**Effective electron mass and volume per atom for a set of crystals of four elements**

Listed below are 8 crystals of four elements together with their effective electron mass and volume per atom, as calculated in SIESTA 5.4.2 at the vdW-DF-cx level.

| crystal | electron mass (mₑ) | volume per atom (Å³) |
|---|---|---|
| Sc2AlGaO6 (Cm) | 0.465 | 11.1 |
| LiLa4CuO8 (Cmmm) | 2.614 | 13.0 |
| ZnCdSnO4 (Pmma) | 0.140 | 13.2 |
| SnBN2Cl (I-4m2) | 0.214 | 13.8 |
| ZrSnPb2O6 (I4mm) | 0.317 | 14.3 |
| AlCuAsCl (R3m) | 0.202 | 22.0 |
| In4TeSeS2 (Cm) | 0.102 | 29.9 |
| Ca2GaCuTe4 (I-42m) | 0.174 | 34.5 |

There is a tendency, rather than a strict rule, for a larger volume per atom to accompany a smaller effective electron mass. One case running against this is ZrSnPb2O6, whose volume per atom (14.3 Å³) exceeds that of ZnCdSnO4 (13.2 Å³) while its effective electron mass (0.317 mₑ) is larger than that of ZnCdSnO4 (0.140 mₑ). The largest effective electron mass in the table belongs to LiLa4CuO8, at 2.614 mₑ, and the smallest to In4TeSeS2, at 0.102 mₑ.